### Calculated elastic constant C12, Young's modulus, band gap and transverse speed of sound for crystals that contain copper

I ran r2SCAN calculations in GPAW 26.7.0 on 10 crystals that contain copper to get their elastic constant C12, Young's modulus, band gap and transverse speed of sound. The table gives the results.

<table>
<tr><th>crystal</th><th>C12 (GPa)</th><th>Young's modulus (GPa)</th><th>band gap (eV)</th><th>transverse speed of sound (km/s)</th></tr>
<tr><td>Al2Cu (I4/mcm)</td><td>85</td><td>113.68</td><td>0.0</td><td>3.1</td></tr>
<tr><td>ZrAlCu2 (Heusler)</td><td>116</td><td>142.87</td><td>0.0</td><td>2.8</td></tr>
<tr><td>MgCuSn (half-Heusler)</td><td>47</td><td>102.96</td><td>0.0</td><td>2.7</td></tr>
<tr><td>Mg2ScCuS4 (I-42m)</td><td>58</td><td>51.21</td><td>2.2</td><td>2.6</td></tr>
<tr><td>Mg2InCuS4 (I-42m)</td><td>60</td><td>61.43</td><td>1.5</td><td>2.6</td></tr>
<tr><td>NbCu (P4/mmm)</td><td>144</td><td>147.90</td><td>0.0</td><td>2.5</td></tr>
<tr><td>Cu7W (Fm-3m)</td><td>155</td><td>153.24</td><td>0.0</td><td>2.3</td></tr>
<tr><td>TlCuS2 (P-4m2)</td><td>36</td><td>59.63</td><td>0.0</td><td>1.9</td></tr>
<tr><td>TlCuTe2 (P-4m2)</td><td>25</td><td>45.92</td><td>0.0</td><td>1.6</td></tr>
<tr><td>Cu2HgBr4 (I-42m)</td><td>21</td><td>16.67</td><td>0.4</td><td>1.1</td></tr>
</table>

In this set the Young's modulus is lowest for Cu2HgBr4 (16.67 GPa) and highest for Cu7W (153.24 GPa). I see the Young's modulus and the elastic constant C12 rising together in most cases: a crystal with a higher Young's modulus usually has a higher elastic constant C12. Compare MgCuSn with Mg2ScCuS4: the first has the higher Young's modulus (102.96 GPa against 51.21 GPa) and still the lower elastic constant C12 (47 GPa against 58 GPa). The 3 crystals that contain sulfur have a mean Young's modulus of 57.42 GPa, the others one of 103.32 GPa.